Computed formation energy and mean nearest-neighbour distance for a set of crystals that contain vanadium

For 11 crystals that contain vanadium, the formation energy and mean nearest-neighbour distance were calculated with PBE in CP2K. The values are given below. The column of mean atomic mass was obtained from the formula alone.

```
crystal             mean atomic mass (u)  formation energy (eV/atom)  mean nearest-neighbour distance (Å)
Ca2VSbO6 (P2_1/c)                   34.9                     -2.2277                                2.091
TaVN2 (P3m1)                        65.0                     -0.9314                                1.913
CaVSeO2 (Amm2)                      40.4                     -1.9389                                2.127
V2Se8I (I422)                       78.2                     -0.4614                                2.497
TiVMo (Imma)                        64.9                      0.2525                                2.691
VSiC2 (P6_3mc)                      25.8                      0.0461                                1.914
TaVO5 (Pm)                          44.6                     -2.5285                                1.820
TaVS8 (P422)                        48.8                     -0.4824                                2.262
V2Mo2Si5Ge3 (Amm2)                  54.3                     -0.2726                                2.600
HfVWC3 (P3m1)                       74.9                     -0.4788                                2.164
V3Te4 (P6_3/m)                      94.7                     -0.3608                                2.677
```

The formation energy of TiVMo, 0.2525 eV/atom, is the highest formation energy in the table. At the other end stands TaVO5 with -2.5285 eV/atom. A tendency is seen for the mean nearest-neighbour distance to be larger in crystals whose formation energy is higher. An exception is VSiC2: its formation energy is higher than that of TaVS8 (0.0461 eV/atom against -0.4824 eV/atom), yet its mean nearest-neighbour distance is smaller (1.914 Å against 2.262 Å).

Calculations like these leave open whether all of the crystals can be made, and some of them exist only on paper.